Table of layer spacing and energy above the bulk for sheets that contain chlorine

The table lists the layer spacing and energy above the bulk of 15 sheets that contain chlorine, all calculated with PET-MAD-S 1.6+D3(BJ) in UPET.

| crystal | form | layer spacing (Å) | energy above the bulk (J/m²) |
|---|---|---|---|
| AgBiPCl | 2 layers | 7.20 | 0.932 |
| TiAsCl | 3 layers | 5.92 | 0.519 |
| Re3Se4Cl | 2 layers | 8.06 | 0.367 |
| NbS2Cl2 | 2 layers | 6.21 | 0.298 |
| Ti2BrN2Cl | 3 layers | 8.10 | 0.296 |
| CdHgPCl | 2 layers | 6.95 | 0.294 |
| MgZnCl4 | 2 layers | 5.84 | 0.242 |
| In2BrClO2 | 2 layers | 8.32 | 0.237 |
| CdCl2 | 2 layers | 5.87 | 0.234 |
| MgCl2 | 2 layers | 5.87 | 0.222 |
| AlCl3 | 2 layers | 5.82 | 0.218 |
| AlGaCl6 | 2 layers | 5.83 | 0.216 |
| TiCdCl6 | 2 layers | 5.80 | 0.211 |
| TiPbCl6 | 2 layers | 5.47 | 0.187 |
| LuYCl6 | 3 layers | 5.98 | 0.166 |

Of the crystals in the table, AgBiPCl has the highest energy above the bulk, at 0.932 J/m², and LuYCl6 the lowest, at 0.166 J/m². On the whole, the layer spacing is larger where the energy above the bulk is higher. A departure from this is found for TiAsCl and In2BrClO2. Although the energy above the bulk of TiAsCl is higher (0.519 J/m² versus 0.237 J/m²), its layer spacing is smaller (5.92 Å versus 8.32 Å). A further exception is MgZnCl4: its energy above the bulk of 0.242 J/m² is higher than the 0.166 J/m² of LuYCl6, yet its layer spacing of 5.84 Å is smaller than the 5.98 Å of LuYCl6. The energy above the bulk hardly separates NbS2Cl2 (0.298 J/m²) from Ti2BrN2Cl (0.296 J/m²), yet the layer spacing does, at 6.21 Å and 8.10 Å.